# Properties of crystals that contain iron: formation energy, mean nearest-neighbour distance and density

For 6 crystals that contain iron, the formation energy, mean nearest-neighbour distance and density were computed with SevenNet-l3i5 using SevenNet 0.13.0, and the results are given in the table.

\begin{tabular}{lrrr}
\hline
crystal & formation energy (eV/atom) & mean nearest-neighbour distance (Å) & density (g/cm³) \\
\hline
MnFe2PdB2 (Cmm2) & -0.2352 & 2.1762 & 8.136 \\
FeTe2 (Pnnm) & -0.2175 & 2.5566 & 8.074 \\
Fe2NiPt (P4/mmm) & -0.1827 & 2.5879 & 12.038 \\
MnFe3CoNi3 (Pmm2) & 0.0191 & 2.4004 & 8.484 \\
FeBiI (Pmn2\_1) & 0.1415 & 2.6275 & 9.103 \\
Fe2RuPb (Heusler) & 0.5392 & 2.7136 & 11.334 \\
\hline
\end{tabular}

There is a general tendency for the formation energy to be higher when the mean nearest-neighbour distance is larger. Compared with MnFe3CoNi3, FeTe2 has a larger mean nearest-neighbour distance (2.5566 Å versus 2.4004 Å) but a lower formation energy (−0.2175 eV/atom versus 0.0191 eV/atom), contrary to the general pattern. Values of the mean nearest-neighbour distance extend from 2.7136 Å in the case of Fe2RuPb to 2.1762 Å in the case of MnFe2PdB2.